This section turns to 16 films with (11-20) faces that contain cobalt, whose work function, surface energy and maximum atomic spin moment were computed with PBEsol as implemented in VASP and are listed in the table that follows.

```
crystal,crystal structure,film,work function (eV),surface energy (J/m²),max. spin moment of an atom (μB)
Al2Co(11-20),CdI2 type,6.9 Å,4.2,1.8,1.11
FeCo(11-20),R-3m,7.5 Å,4.2,2.7,2.90
Al3Co(11-20),R-3m,7.0 Å,4.2,1.6,1.10
AlCo(11-20),WC type,4.1 Å,4.2,2.3,1.07
CoAg(11-20),WC type,8.0 Å,4.3,1.2,1.78
FeCo2(11-20),P-6m2,3.7 Å,4.3,2.7,2.89
CoCu2Ru(11-20),P3m1,5.1 Å,4.5,2.5,1.65
CoCu3(11-20),R-3m,6.2 Å,4.5,2.1,1.78
CoRh(11-20),R-3m,6.5 Å,4.6,2.6,1.92
CoNi(11-20),WC type,6.1 Å,4.6,2.9,1.90
CoRu(11-20),R-3m,6.5 Å,4.6,3.0,1.51
MnCoSn(11-20),P6_3/mmc,4.3 Å,4.6,1.3,3.16
AlCo2(11-20),P-3m1,5.9 Å,4.9,2.4,1.76
Co3Si2(11-20),P-6m2,3.8 Å,4.9,2.1,0.64
CoPt(11-20),WC type,6.7 Å,5.0,2.5,1.98
La2CoCuO6(11-20),R-3,8.2 Å,5.4,1.0,1.97
```

No clear relation between the maximum atomic spin moment and the work function emerges from these results. The largest maximum atomic spin moment in the table is found for MnCoSn(11-20), namely 3.16 μB, and the smallest for Co3Si2(11-20), namely 0.64 μB.